# Table of volume per atom and maximum atomic spin moment for crystals that contain nickel

Below are volume per atom and maximum atomic spin moment for 10 crystals that contain nickel. They come from calculations with PBE, carried out in VASP.

| crystal | structure | volume per atom (Å³) | max. spin moment of an atom (μB) |
|---|---|---|---|
| Ba2SrNi6P6 | Immm | 17.95 | 0.00 |
| Ti9Co4NiGe8 | Immm | 14.81 | 0.00 |
| Lu3Mn9Ni2 | Immm | 14.78 | 2.84 |
| Ni2ReSn | Heusler | 14.19 | 1.10 |
| NiIr3 | Cu3Au type | 13.82 | 0.66 |
| Zr2Co3Ni | R-3m | 13.77 | 0.44 |
| La2Ni17B3 | R-3m | 12.30 | 0.00 |
| FeCoNi2 | P-3m1 | 11.07 | 2.50 |
| Cr8Ni12Sn3B6 | Fm-3m | 10.94 | 0.00 |
| Co8NiSi4B2 | I-42m | 10.15 | 0.22 |

Sorting by volume per atom does not bring the maximum atomic spin moments into any recognisable order. Although FeCoNi2 and Cr8Ni12Sn3B6 share nearly the same volume per atom (11.07 Å³, 10.94 Å³), they differ clearly in maximum atomic spin moment (2.50 μB, 0.00 μB). Among the 3 crystals that contain boron, the mean maximum atomic spin moment is 0.07 μB, compared with 1.08 μB for the remaining ones.